Values of effective electron mass, minimum direct gap and effective hole mass in crystals that contain gallium

Calculations with PBEsol in SIESTA 5.4.2 supplied the effective electron mass, minimum direct gap and effective hole mass of the 11 crystals that contain gallium shown in the table. The calculations start from structures that had already been relaxed with r2SCAN. Unlike the other columns, the mean atomic mass derives from the formula rather than from the calculations.

| crystal | electron mass (mₑ) | minimum direct gap (eV) | hole mass (mₑ) | mean atomic mass (u) |
|---|---|---|---|---|
| AlGa3B2N6 (Cm) | 0.39 | 2.883 | 0.657 | 28 |
| Sc2AlGaN4 (P3m1) | 0.29 | 2.789 | 3.158 | 30 |
| AlGaO3 (Pnma) | 0.28 | 2.683 | 1.620 | 29 |
| Ga3AlN4 (Pm) | 0.21 | 2.491 | 0.603 | 37 |
| AlGa7N8 (Cm) | 0.19 | 2.178 | 0.529 | 39 |
| ScGaO3 (R3m) | 0.27 | 2.008 | 0.644 | 33 |
| Ga2CdS4 (spinel) | 0.11 | 1.619 | 0.693 | 54 |
| Ga2CdSe4 (I-4) | 0.14 | 1.484 | 0.326 | 81 |
| Ga2Se3 (Cc) | 0.14 | 1.136 | 0.326 | 75 |
| AlGaIn4N6 (Cm) | 0.09 | 0.704 | 0.301 | 53 |
| YSc4GaN6 (Cm) | 0.23 | 0.355 | 0.656 | 35 |

The effective electron mass is largest for AlGa3B2N6, with 0.39 mₑ, and smallest for AlGaIn4N6, with 0.09 mₑ. As the mean atomic mass increases, the effective electron mass tends to decrease. Take Ga2CdSe4 and AlGaIn4N6. The mean atomic mass of Ga2CdSe4 is higher, 81 u against 53 u, but its effective electron mass, 0.14 mₑ, is larger than that of AlGaIn4N6, 0.09 mₑ.